# Formation energy and minimum direct gap of crystals that contain scandium

Below you find the formation energy and minimum direct gap of 14 crystals that contain scandium. None of these values were measured. They were calculated with PBE in VASP. One column is different from the others. The mean atomic mass comes from the formula, not from the calculations.

| crystal | mean atomic mass (u) | formation energy (eV/atom) | minimum direct gap (eV) |
|---|---|---|---|
| LuScAlGaO6 (Cm) | 41.26 | -2.915 | 3.5 |
| Sc2Al3CuO8 (P1) | 25.89 | -2.846 | 2.1 |
| ScInO3 (Cm) | 41.55 | -2.476 | 2.3 |
| Sc6GaN7 (R-3m) | 31.25 | -1.630 | 1.2 |
| Sc7InN8 (R-3m) | 33.85 | -1.624 | 1.1 |
| Y9Sc2InN12 (C2/m) | 48.87 | -1.566 | 1.1 |
| ScAlN2 (P-3m1) | 24.99 | -1.486 | 1.4 |
| Y2Sc2InN5 (C2/m) | 45.26 | -1.355 | 1.3 |
| Sc3InN4 (Pmmm) | 38.21 | -1.322 | 0.7 |
| Y4Sc2InBN8 (Pm) | 42.70 | -1.286 | 1.2 |
| Sc4Al2InN7 (I4mm) | 31.90 | -1.274 | 0.3 |
| Sc2GaN3 (P6_3/mmc) | 33.61 | -1.221 | 1.3 |
| ScCuS2 (Pmn2_1) | 43.16 | -1.104 | 0.7 |
| Sc5In3N8 (Pmm2) | 42.58 | -1.044 | 1.0 |

Let us start with the minimum direct gap. LuScAlGaO6 has the largest minimum direct gap in the table, at 3.5 eV. Sc4Al2InN7 has the smallest, at 0.3 eV. The formation energy and the minimum direct gap tend to move in opposite directions. Where the formation energy is higher, the minimum direct gap is usually smaller. A few crystals may not follow this.

Not every crystal follows this trend. Compare Sc2GaN3 with Sc7InN8. Sc2GaN3 has the higher formation energy of the two, -1.221 eV/atom against -1.624 eV/atom. Yet its minimum direct gap is larger, 1.3 eV against 1.1 eV. Now split the table into two groups. 3 crystals contain oxygen. Their mean minimum direct gap is 2.6 eV. The remaining crystals have a mean minimum direct gap of 1.0 eV.